This table gives bulk modulus and longitudinal speed of sound for 14 crystals of 5 elements. They were computed in SevenNet at the SevenNet-l3i5 level.

| crystal | structure | bulk modulus (GPa) | longitudinal speed of sound (km/s) |
|---|---|---|---|
| ScGaSiGeO7 | P1 | 136 | 7.04 |
| La2HSeSF | P3m1 | 76 | 4.69 |
| ZrHfCoNi3Si4 | P2 | 192 | 5.97 |
| BaNa4SrCd2Sb4 | Pm | 26 | 2.73 |
| Ga4In2Sb3As2P | Pm | 46 | 3.80 |
| Cr3FeCoMoB4 | Pm | 292 | 7.95 |
| Mg4Si2GeSnO12 | P1 | 86 | 6.16 |
| Cd4SiGe3As4P4 | P1 | 59 | 4.30 |
| LuScAlBiO6 | R3 | 144 | 5.58 |
| ZrHfTiGeO8 | I-4 | 205 | 6.26 |
| ZnCu2GeTe2Se2 | P1 | 55 | 3.79 |
| Na2LiGa3Se3S3 | P31c | 49 | 3.93 |
| AlGa3In2Sb3As3 | P1 | 48 | 3.85 |
| HfTiSiGeO8 | I-4m2 | 220 | 7.64 |

The bulk modulus is highest for Cr3FeCoMoB4 (292 GPa) and lowest for BaNa4SrCd2Sb4 (26 GPa). Crystals with a higher bulk modulus mostly have a higher longitudinal speed of sound as well. Compare ZrHfCoNi3Si4 and ScGaSiGeO7: the bulk modulus is 192 GPa for ZrHfCoNi3Si4 and 136 GPa for ScGaSiGeO7, while the longitudinal speed of sound is 5.97 km/s and 7.04 km/s. So the crystal with the higher bulk modulus here has the lower longitudinal speed of sound. Splitting the table gives a mean bulk modulus of 206 GPa for the 3 crystals that contain hafnium and 92 GPa for all others.